I calculated the Poisson's ratio, bulk modulus and basal-plane thermal expansion coefficient at 300 K of 6 crystals of space group I-4m2 that contain oxygen with PBEsol. The program used was VASP 6.6.1. The results are collected in the table.

| crystal | Poisson's ratio | bulk modulus (GPa) | basal-plane thermal expansion coefficient at 300 K (×10⁻⁶/K) |
|---|---|---|---|
| LuScP2O8 | 0.29 | 160 | 4.77 |
| YScP2O8 | 0.30 | 153 | 4.96 |
| LuYP2O8 | 0.31 | 152 | 4.25 |
| Y2AsPO8 | 0.32 | 141 | 3.85 |
| Lu2VPO8 | 0.32 | 150 | 2.87 |
| BaSrCu4O4 | 0.36 | 80 | 34.77 |

There is no obvious pattern linking the basal-plane thermal expansion coefficient at 300 K to the Poisson's ratio in these data. The basal-plane thermal expansion coefficient at 300 K ranges from 2.87 ×10⁻⁶/K for Lu2VPO8 to 34.77 ×10⁻⁶/K for BaSrCu4O4.